Computed maximum atomic spin moment and maximum gap near the Fermi level for point defects in crystals that contain oxygen

The table below lists the maximum atomic spin moment and maximum gap near the Fermi level of 12 point defects in crystals that contain oxygen, as calculated with PBE in GPAW. Structural relaxation had been carried out in advance with r2SCAN, and the resulting geometries were used as given.

```
crystal,crystal structure,defect,max. spin moment of an atom (μB),max. gap near the Fermi level (eV)
Zr2HfTiO8,C222,12.5% N,0.258,1.5
BAsO4,I-4,"As vacancy, cell of 29 atoms",0.144,2.7
NaNO3,R-3c,16.7% F,0.188,2.4
Zr3HfO8,Amm2,"Nb-doped, cell of 24 atoms",0.710,3.2
ZrHfGe2O8,I-4,"In-doped, cell of 24 atoms",0.068,4.0
HfGe3O8,Cmmm,12.5% N,0.330,1.1
AlHO2,Pa-3,"P-doped, cell of 32 atoms",0.293,2.2
BaSnO3,cubic perovskite,25% Au,0.448,0.3
ZrO2,Pca2_1,12.5% N,0.270,2.1
YAlO3,R32,16.7% N,0.253,2.7
Zr3GeO8,I-42m,"Ta-doped, cell of 24 atoms",0.555,3.5
Al4Bi2O9,Pbam,"Bi vacancy, cell of 29 atoms",0.330,3.1
```

The values of maximum atomic spin moment and maximum gap near the Fermi level do not appear to be related in any systematic way here. The largest maximum gap near the Fermi level in the table belongs to In-doped ZrHfGe2O8 (4.0 eV), the smallest to BaSnO3 with 25% Au (0.3 eV).